# Minimum direct gaps in crystals that contain tin

Here we look at 13 crystals that contain tin. The table shows their minimum direct gaps. We calculated these values with LDA, using GPAW 26.7.0. Keep in mind how the structures were prepared. They were relaxed earlier with r2SCAN+rVV10. The average atomic mass is given for reference. It follows from the formula of each crystal.

| crystal | structure | minimum direct gap (eV) | mean atomic mass (u) |
|---|---|---|---|
| MgSnO2 | P4/nmm | 1.83 | 43.75 |
| GeSnO2 | P4mm | 1.81 | 55.83 |
| SnS2 | P6_3mc | 1.36 | 60.94 |
| HfSnO3 | R-3 | 3.11 | 69.04 |
| TaSn2BiO6 | Pmm2 | 1.57 | 72.33 |
| SnSeS | Pm | 0.68 | 76.58 |
| SnAsBr | P3m1 | 0.85 | 91.18 |
| SnICl | Pnma | 2.30 | 93.69 |
| SnSe | Pnma | 0.82 | 98.84 |
| Sn8Te3Se4S | Pm | 0.68 | 105.03 |
| Sn4Te2SeS | Pm | 0.30 | 105.13 |
| Sn2TeSe | P2_1/m | 0.56 | 111.00 |
| SnTe | Cmc2_1 | 0.68 | 123.16 |

The minimum direct gap and the mean atomic mass tend to move in opposite directions. Where the minimum direct gap is larger, the mean atomic mass is usually lower. A few crystals may not follow this. Not every crystal follows this trend. Compare SnICl with SnS2. SnICl has the larger minimum direct gap of the two, 2.30 eV against 1.36 eV. Yet its mean atomic mass is higher, 93.69 u against 60.94 u. Let us compare averages. The 4 crystals that contain oxygen have a mean minimum direct gap of 2.08 eV. The rest have a mean minimum direct gap of 0.91 eV.